The density and volume per atom of crystals of space group P4/mmm that contain silicon

Calculations with PBE in VASP give the density and volume per atom of the 8 crystals of space group P4/mmm that contain silicon listed below. Mean atomic masses are given by the formula of each crystal and are not results of the calculations.

| crystal | mean atomic mass (u) | density (g/cm³) | volume per atom (Å³) |
|---|---|---|---|
| Sr3Si | 73 | 3.4 | 35.0 |
| RbYSi2 | 58 | 3.4 | 28.4 |
| KSi2 | 32 | 2.1 | 25.0 |
| Al2Si2C | 24 | 2.5 | 16.2 |
| W7Si | 164 | 17.4 | 15.7 |
| Mo5Si | 85 | 9.2 | 15.3 |
| TiMo3Si8 | 47 | 5.7 | 13.7 |
| MnSi | 42 | 6.0 | 11.4 |

Crystals with a higher density mostly have a higher mean atomic mass as well. The tendency does not hold for MnSi and Sr3Si. The density of MnSi is higher (6.0 g/cm³ against 3.4 g/cm³), but its mean atomic mass is lower (42 u against 73 u). Sr3Si is less dense than MnSi although its atoms are heavier. The reason is volume: each atom of Sr3Si takes up 35.0 Å³, against 11.4 Å³ for MnSi. Density is mean atomic mass over volume per atom, so the extra room outweighs the extra mass. The density ranges from 2.1 g/cm³ for KSi2 to 17.4 g/cm³ for W7Si.